**Overview of elastic constant C33, elastic constant C13, volume per atom and Debye temperature in crystals of space group R-3c**

Each of the 6 crystals of space group R-3c in the table was calculated with r2SCAN+rVV10 in the unnamed plane-wave code, and the columns give the resulting elastic constant C33, elastic constant C13, volume per atom and Debye temperature.

\begin{tabular}{lrrrr}
\hline
crystal & C33 (GPa) & C13 (GPa) & volume per atom (Å³) & elastic Debye temperature (K) \\
\hline
Al2O3 & 507.69 & 122.58 & 8.467 & 1046 \\
GaBO3 & 302.32 & 117.38 & 8.506 & 793 \\
Sc2O3 & 265.95 & 122.23 & 11.597 & 700 \\
Al2S3 & 200.55 & 58.77 & 17.126 & 586 \\
InBO3 & 202.01 & 124.02 & 10.404 & 573 \\
In2S3 & 123.04 & 57.81 & 22.058 & 286 \\
\hline
\end{tabular}

Of all entries, In2S3 has the largest volume per atom, 22.058 Å³, and Al2O3 the smallest, 8.467 Å³. The elastic constant C33 generally runs against the volume per atom: a larger volume per atom mostly comes with a lower elastic constant C33. Compare Sc2O3 and InBO3: the volume per atom is 11.597 Å³ for Sc2O3 and 10.404 Å³ for InBO3, yet the elastic constant C33 of Sc2O3, 265.95 GPa, is higher than that of InBO3, 202.01 GPa. In volume per atom, Al2O3 and GaBO3 are close, at 8.467 Å³ and 8.506 Å³, yet in elastic constant C33 they are well apart, at 507.69 GPa and 302.32 GPa.